Table of mean nearest-neighbour distance and formation energy: crystals of space group R-3m

This table holds the mean nearest-neighbour distance and formation energy of 15 crystals of space group R-3m, calculated with SevenNet-0 in SevenNet. Unlike the other columns, the mean atomic mass follows directly from the formula.

| crystal | mean atomic mass (u) | mean nearest-neighbour distance (Å) | formation energy (eV/atom) |
|---|---|---|---|
| InSb | 118 | 3.067 | −0.0106 |
| NaAg4Sb2 | 100 | 2.898 | −0.1385 |
| TiSn3Te8 | 119 | 2.855 | −0.3301 |
| CaGeS2 | 44 | 2.770 | −1.0696 |
| HfNi3 | 89 | 2.537 | −0.5223 |
| RuSi | 65 | 2.525 | −0.5646 |
| Ni3Ir | 92 | 2.514 | 0.0805 |
| Rh3Pb2S2 | 112 | 2.494 | −0.3848 |
| Fe2Co3Pd3 | 76 | 2.470 | 0.0183 |
| KScO2 | 29 | 2.310 | −2.7997 |
| Ta2C | 125 | 2.194 | −0.6141 |
| TaCuN2 | 68 | 2.170 | −0.3317 |
| MgZnO2 | 30 | 2.137 | −2.0365 |
| CaTa4Sn3O14 | 61 | 2.083 | −2.4626 |
| Zn2Al3GaO8 | 29 | 1.947 | −2.4419 |

The formation energy ranges from −2.7997 eV/atom for KScO2 to 0.0805 eV/atom for Ni3Ir. Sorting by mean atomic mass roughly sorts by formation energy too, since higher mean atomic masses tend to come with higher formation energies. An exception is Ta2C: its mean atomic mass is higher than that of Fe2Co3Pd3 (125 u against 76 u), yet its formation energy is lower (−0.6141 eV/atom against 0.0183 eV/atom). The 4 crystals that contain oxygen have a mean formation energy of −2.4352 eV/atom, the others one of −0.3516 eV/atom.